We calculated the volume per atom and formation energy of 13 crystals that contain calcium with PET-MAD-S 1.6 in UPET. The table gives the values.

| crystal | volume per atom (Å³) | formation energy (eV/atom) |
|---|---|---|
| CaSi2 (I4/mmm) | 20.05 | -0.13 |
| RbCaSb (P4/nmm) | 40.79 | -1.00 |
| CaHfN2 (R-3m) | 12.90 | -1.85 |
| Ca3Pb (Cu3Au type) | 32.10 | -0.47 |
| SrCaPCl (P4/mmm) | 27.20 | -1.85 |
| Ca4ZrHf3Te12 (P-1) | 31.08 | -1.28 |
| CaC2 (R-3m) | 17.25 | -0.16 |
| CaPb2Sb2 (P-3m1) | 33.99 | -0.38 |
| CaAgP (P-62m) | 19.95 | -0.88 |
| Ca3Hf3Sn2C2 (P-4m2) | 20.63 | -0.43 |
| CaMgPI (R3m) | 26.92 | -1.36 |
| CaIrSi3 (I4mm) | 17.40 | -0.67 |
| CaZnGeSb2 (P-6m2) | 28.80 | -0.32 |

In this table, the formation energy and the volume per atom showed no clear relation. The 3 crystals that contain phosphorus had a mean formation energy of -1.36 eV/atom, against -0.67 eV/atom for the remaining crystals.